Table of surface energy, ionisation energy, minimum direct gap and mean nearest-neighbour distance for films that contain scandium

This table holds calculated values for 10 films that contain scandium. It gives their surface energy, ionisation energy, minimum direct gap and mean nearest-neighbour distance. PBEsol in VASP was used.

| crystal | crystal structure | film | surface energy (J/m²) | ionisation energy (eV) | minimum direct gap (eV) | mean nearest-neighbour distance (Å) |
|---|---|---|---|---|---|---|
| ScAlMgO4(11-20) | R3m | 8.1 Å | 1.33 | 5.7 | 3.65 | 1.90 |
| ScInO3(11-20) | R3m | 5.1 Å | 1.26 | 6.0 | 2.13 | 1.99 |
| ScAlN2(010) | Cm | 10.2 Å | 1.74 | 4.0 | 2.00 | 1.91 |
| ScAlGaN3(010) | Imm2 | 6.5 Å | 1.12 | 4.5 | 1.85 | 2.07 |
| YScInN3(010) | Imm2 | 9.4 Å | 1.02 | 3.9 | 1.36 | 2.26 |
| ScCuS2(11-20) | P3m1 | 9.3 Å | 0.75 | 4.9 | 1.14 | 2.30 |
| Sc2SeC(11-20) | R3m | 5.6 Å | 0.81 | 3.6 | 0.84 | 2.20 |
| Sc5InN6(100) | C2/m | 9.6 Å | 2.78 | 3.5 | 0.68 | 2.11 |
| Y2ScInN4(11-20) | R-3m | 8.4 Å | 2.27 | 3.4 | 0.58 | 2.22 |
| Sc2AlIn3N6(010) | C2/m | 9.6 Å | 1.92 | 4.0 | 0.40 | 2.12 |

Crystals with a larger minimum direct gap mostly have a higher ionisation energy. ScAlN2(010) is an exception. Its minimum direct gap is larger than that of ScCuS2(11-20) (2.00 eV against 1.14 eV). But its ionisation energy is lower: 4.0 eV against 4.9 eV. The trend likewise fails for Sc2SeC(11-20) and Sc2AlIn3N6(010). With 0.84 eV, Sc2SeC(11-20) has a larger minimum direct gap than Sc2AlIn3N6(010) at 0.40 eV. But Sc2SeC(11-20) has a lower ionisation energy: 3.6 eV against 4.0 eV.